Listing of minimum optical phonon frequency and shear modulus for crystals of space group C2 that contain phosphorus

Runs with PET-OMat-S in UPET give the minimum optical phonon frequency and shear modulus of 12 crystals of space group C2 that contain phosphorus shown below.

| crystal | min. optical phonon at Γ (cm⁻¹) | shear modulus (GPa) |
|---|---|---|
| TaNb3P4 | 132.39 | 110.2 |
| Nb4AsP3 | 143.40 | 99.9 |
| MnCrP8 | 148.67 | 86.4 |
| VCrP8 | 143.76 | 74.9 |
| NbCrP8 | 125.35 | 71.2 |
| TaCrP8 | 122.53 | 66.0 |
| Co6AsP | 75.01 | 52.1 |
| Al2GaIn2P5 | 86.49 | 40.6 |
| AlGa2In3P6 | 73.08 | 37.5 |
| Zn2Pb2As3P | 48.37 | 24.5 |
| NaFeP2S7 | 41.45 | 8.0 |
| KMnP2S7 | 20.03 | 7.2 |

As a rule, where the shear modulus is higher, the minimum optical phonon frequency is higher too. Exceptions exist, among them TaNb3P4 and MnCrP8. The shear modulus of TaNb3P4 is higher (110.2 GPa versus 86.4 GPa), while its minimum optical phonon frequency is lower (132.39 cm⁻¹ versus 148.67 cm⁻¹).